VASP was used with rev-vdW-DF2 to calculate the electron affinity, net spin moment per atom, band gap and ionisation energy of 11 sheets that contain nickel. The table gives the results.

| crystal | form | electron affinity (eV) | net moment per atom (μB) | band gap (eV) | ionisation energy (eV) |
|---|---|---|---|---|---|
| NiCl2O8 | single layer | 6.64 | 0.182 | 1.469 | 8.11 |
| V2NiO6 | 2 layers | 5.61 | 0.222 | 0.881 | 6.49 |
| TiNiCl6 | 2 layers | 5.83 | 0.250 | 1.189 | 7.02 |
| NiSnBr6 | 2 layers | 5.47 | 0.250 | 1.059 | 6.53 |
| NiPO3 | 2 layers | 6.62 | 0.400 | 0.667 | 7.29 |
| NiH2O2 | 3 layers | 1.74 | 0.400 | 0.860 | 2.60 |
| CdNi2Br6 | 2 layers | 5.54 | 0.444 | 0.748 | 6.29 |
| NiCl2 | single layer | 5.68 | 0.667 | 0.964 | 6.65 |
| Ni2BrCl3 | single layer | 5.65 | 0.667 | 0.740 | 6.39 |
| NiI2 | single layer | 5.12 | 0.667 | 0.161 | 5.28 |
| MnNi2Cl6 | 2 layers | 5.80 | 1.000 | 0.472 | 6.27 |

In most pairs of crystals, the one with the larger net spin moment per atom has the smaller band gap. Check NiCl2 and NiPO3 for yourself. NiCl2 has the larger net spin moment per atom (0.667 μB, against 0.400 μB for NiPO3), yet its band gap (0.964 eV) is larger than that of NiPO3 (0.667 eV). MnNi2Cl6 has the largest net spin moment per atom in the table, at 1.000 μB. NiCl2O8 has the smallest, at 0.182 μB.